## Calculated distance to the site's neighbours and change in volume per atom for antimony-doped crystals

The table lists the distance to the site's neighbours and change in volume per atom of 11 antimony-doped crystals, calculated with PET-MAD-S 1.6 in UPET 0.3.1.

| crystal | crystal structure | defect | mean distance to neighbours (Å) | change in volume (%) |
|---|---|---|---|---|
| NiSi | P2_13 | Sb-doped, cell of 32 atoms | 2.681 | 4.56 |
| FeTe2 | Pnnm | Sb-doped, cell of 24 atoms | 2.586 | −0.30 |
| Zn2TeSe | P-4m2 | Sb-doped, cell of 32 atoms | 2.547 | 0.07 |
| SiGe6 | R-3m | Sb-doped, cell of 42 atoms | 2.637 | 1.52 |
| InN | rock salt | Sb-doped, cell of 32 atoms | 2.202 | 0.44 |
| Al | fcc | Sb-doped, cell of 36 atoms | 2.943 | 2.29 |
| Ir5Sn7 | I4mm | Sb-doped, cell of 36 atoms | 3.009 | 0.05 |
| HfSiC2 | Cmc2_1 | Sb-doped, +1.5% biaxial strain in the (10-10) plane, cell of 32 atoms | 2.168 | 1.46 |
| GaInAsP | Pm | Sb-doped, cell of 24 atoms | 2.694 | 1.86 |
| Si3Ge4Sn | Amm2 | Sb-doped, −2% biaxial strain in the (001) plane, cell of 32 atoms | 2.604 | 0.08 |
| Hf5Ge3 | P6_3/mcm | Sb-doped, cell of 32 atoms | 2.995 | 1.13 |

Across these entries, distance to the site's neighbours and change in volume per atom vary without a clear connection. For Sb-doped NiSi and Sb-doped GaInAsP, the distance to the site's neighbours is close (2.681 Å, 2.694 Å), while the change in volume per atom is not (4.56 %, 1.86 %). The distance to the site's neighbours ranges from 2.168 Å for Sb-doped HfSiC2 to 3.009 Å for Sb-doped Ir5Sn7.